**Single layers: electron affinity, band gap and ionisation energy**

For 6 single layers, electron affinity, band gap and ionisation energy were calculated with HSE06, using VASP. The table gives the results. Geometries were taken from r2SCAN relaxations done before these calculations.

| crystal | electron affinity (eV) | band gap (eV) | ionisation energy (eV) |
|---|---|---|---|
| Bi5SbSe9 | 4.95 | 1.19 | 6.1 |
| Sc4Te3Se3 | 4.57 | 1.28 | 5.9 |
| BP | 4.03 | 1.37 | 5.4 |
| PtSe2 | 4.22 | 1.93 | 6.1 |
| HfS2 | 4.83 | 2.17 | 7.0 |
| CuF2 | 4.97 | 4.88 | 9.8 |

Mostly, the band gap is larger in crystals whose ionisation energy is higher. Against the trend, Bi5SbSe9 has a higher ionisation energy than BP, 6.1 eV against 5.4 eV, and a band gap that is smaller, 1.19 eV against 1.37 eV.

4.88 eV for CuF2 is the largest band gap listed. The smallest is 1.19 eV, for Bi5SbSe9. Split the table into the 3 crystals that contain selenium and the rest. The mean band gap is 1.47 eV in the first group and 2.81 eV in the second.